**Crystals that contain sodium: mean nearest-neighbour distances**

This table holds mean nearest-neighbour distances of 10 crystals that contain sodium. None of it is measured. I calculated everything with PBEsol+D3 in GPAW 26.7.0. The mean atomic mass follows from the formula alone.

<table>
<tr><th>crystal</th><th>structure</th><th>mean nearest-neighbour distance (Å)</th><th>mean atomic mass (u)</th></tr>
<tr><td>CsNa2Bi</td><td>Heusler</td><td>3.49</td><td>96.97</td></tr>
<tr><td>CsNa2Sb</td><td>Heusler</td><td>3.43</td><td>75.16</td></tr>
<tr><td>CsNa2As</td><td>Heusler</td><td>3.30</td><td>63.45</td></tr>
<tr><td>CsNa2P</td><td>Heusler</td><td>3.23</td><td>52.47</td></tr>
<tr><td>NaBeSb</td><td>P6_3/mmc</td><td>2.67</td><td>51.25</td></tr>
<tr><td>Na3SbS4</td><td>I-43m</td><td>2.55</td><td>39.87</td></tr>
<tr><td>Na3AsS4</td><td>I-43m</td><td>2.43</td><td>34.02</td></tr>
<tr><td>Na3PS4</td><td>I-43m</td><td>2.34</td><td>28.52</td></tr>
<tr><td>Na2GeO3</td><td>Cmc2_1</td><td>1.93</td><td>27.77</td></tr>
<tr><td>Na2SiO3</td><td>Cmc2_1</td><td>1.85</td><td>20.34</td></tr>
</table>

The mean atomic mass and the mean nearest-neighbour distance put the crystals in the same order, with no exception. CsNa2P 3.23 Å, CsNa2As 3.30 Å, CsNa2Sb 3.43 Å, CsNa2Bi 3.49 Å: one element moves down the periodic table, and the mean nearest-neighbour distance goes up at each step. CsNa2Bi has the largest mean nearest-neighbour distance in the table, 3.49 Å. Na2SiO3 has the smallest, 1.85 Å.